Crystals that contain lithium, band gap and refractive index from calculation

We report calculated band gap and refractive index for 6 crystals that contain lithium. Calculations used PBE in the unnamed plane-wave code. Mean atomic masses are derived from the formulae and do not result from the calculations.

```json
[
  {"crystal": "LiF", "structure": "rock salt", "band gap (eV)": 8.83, "long-wavelength refractive index": 1.431, "mean atomic mass (u)": 13.0},
  {"crystal": "LiGaO2", "structure": "P6_3/mmc", "band gap (eV)": 2.68, "long-wavelength refractive index": 1.895, "mean atomic mass (u)": 27.2},
  {"crystal": "Li2SnF6", "structure": "P-31m", "band gap (eV)": 5.06, "long-wavelength refractive index": 1.499, "mean atomic mass (u)": 27.4},
  {"crystal": "Li2ZrTeO6", "structure": "R3", "band gap (eV)": 2.84, "long-wavelength refractive index": 2.098, "mean atomic mass (u)": 32.9},
  {"crystal": "LiBiS2", "structure": "R-3m", "band gap (eV)": 1.41, "long-wavelength refractive index": 3.095, "mean atomic mass (u)": 70.0},
  {"crystal": "NaLi2Bi3S6", "structure": "C2/m", "band gap (eV)": 1.45, "long-wavelength refractive index": 3.012, "mean atomic mass (u)": 71.3}
]
```

Crystals with a higher refractive index tend to have a smaller band gap. Compared with LiGaO2, Li2ZrTeO6 has a higher refractive index (2.098 against 1.895), while its band gap is larger (2.84 eV against 2.68 eV).